**Computed mean nearest-neighbour distance and density for crystals of space group P4/mmm that contain ruthenium**

For 10 crystals of space group P4/mmm that contain ruthenium, we calculated the mean nearest-neighbour distance and density with MACE-MPA-0, using MACE. The results are collected in the table below. The column for the mean atomic mass is derived from the formula rather than from the calculations.

```
crystal    mean atomic mass (u)  mean nearest-neighbour distance (Å)  density (g/cm³)
Ba2TiRuO6                  52.0                                2.182             6.49
Ca2TiRuO6                  32.5                                2.098             4.52
V2FeRu                     64.7                                2.532             8.37
La2AlRuO6                  50.2                                2.070             7.01
RuW                       142.5                                2.747            15.73
KScRu2O6                   38.2                                2.100             5.25
CoRu                       80.0                                2.594            10.71
TaNbRu2                   119.0                                2.733            12.18
Al2PtRu                    87.5                                2.626            10.47
Sr2TiRuO6                  42.0                                2.128             5.61
```

Crystals with a higher mean atomic mass tend to have a larger mean nearest-neighbour distance as well, although the trend is not strict. An example that departs from the trend is La2AlRuO6. Its mean atomic mass of 50.2 u lies above the 38.2 u of KScRu2O6, yet its mean nearest-neighbour distance is smaller: 2.070 Å against 2.100 Å.